# The effective electron mass, mean nearest-neighbour distance and band gap of crystals that contain caesium

For 17 crystals that contain caesium, the effective electron mass, mean nearest-neighbour distance and band gap were calculated with PBE using GPAW and are given below.

```
crystal             structure  electron mass (mₑ)  mean nearest-neighbour distance (Å)  band gap (eV)
Cs2AlAgBr6              Fm-3m                 0.2                               2.8564            1.2
Cs2RbSn3I9              P-3m1                 0.1                               3.3924            0.4
Cs5RbBr6                 P2/m                 0.3                               3.7452            4.2
CsRbLi4I6                C2/m                 0.3                               3.0018            3.6
Cs3KAg2Sb2                 Pm                 0.3                               3.2861            1.1
CsAlH4                   Pnma                 1.1                               1.8792            5.0
CsPbI3                 P4/mbm                 0.2                               3.3853            1.5
Cs2NaLaF6               Fm-3m                 0.5                               2.5376            6.6
CsPbIF2                  Pmmm                 0.5                               2.8496            2.9
CsPbF3       cubic perovskite                 0.4                               2.6505            2.9
CsLuTeSe                 Pmm2                 0.4                               2.9619            1.6
Cs2SnPbI5Cl              Pmmm                 0.2                               3.3363            1.0
Cs2GePbCl6             P4/mmm                 0.3                               2.9372            1.4
Cs2NaYF6                Fm-3m                 0.5                               2.4206            6.9
CsBa2Br5               I4/mcm                 0.8                               3.3278            4.3
Cs2LiSbBr6               Amm2                 0.1                               2.9248            0.6
CsRbCaZnBr6             F-43m                 0.3                               2.9290            2.5
```

- In most cases, the band gap is larger where the effective electron mass is larger.
- Compared with Cs5RbBr6, CsLuTeSe has a larger effective electron mass, 0.4 mₑ against 0.3 mₑ, and nevertheless a smaller band gap, 1.6 eV against 4.2 eV.
- The comparison of Cs3KAg2Sb2 with CsPbI3 shows the same kind of deviation, as Cs3KAg2Sb2 has a larger effective electron mass, 0.3 mₑ compared with 0.2 mₑ, and nevertheless a smaller band gap, 1.1 eV compared with 1.5 eV.
- Crystals that contain fluorine, 4 in number, average 4.8 eV in band gap, while the rest average 2.2 eV.